### Crystals that contain phosphorus and their calculated Debye temperature and density

The table below lists the Debye temperature and density of 11 crystals that contain phosphorus, as calculated with WC in SIESTA.

\begin{tabular}{lrrr}
\hline
crystal & structure & elastic Debye temperature (K) & density (g/cm³) \\
\hline
In6SbAs2P3 & P31m & 246.89 & 5.184 \\
AlInP2 & P-4m2 & 374.31 & 3.657 \\
GaAlP2 & P-4m2 & 469.45 & 3.191 \\
InP & wurtzite & 291.36 & 4.675 \\
InP & zinc blende & 292.33 & 4.676 \\
Ga4As3P & P-43m & 349.39 & 4.920 \\
In4Sb3P & P-4m2 & 209.92 & 5.463 \\
LiPSe2 & P4/mmm & 377.37 & 4.467 \\
Ga4Sb3P & P-43m & 278.10 & 5.223 \\
GaP & zinc blende & 437.52 & 4.076 \\
In3SbP2 & I-4m2 & 245.10 & 5.089 \\
\hline
\end{tabular}

Among all entries, GaAlP2 shows the highest Debye temperature and In4Sb3P the lowest Debye temperature, with values of 469.45 K and 209.92 K respectively. In general, a higher density goes along with a lower Debye temperature in these crystals, with some exceptions. One exception is Ga4As3P compared with InP (wurtzite). Although the density of Ga4As3P is higher, at 4.920 g/cm³ against 4.675 g/cm³, its Debye temperature of 349.39 K is higher than the 291.36 K of InP (wurtzite). For the 4 entries that contain antimony, the Debye temperature averages 245.00 K, compared with 370.25 K for all other entries.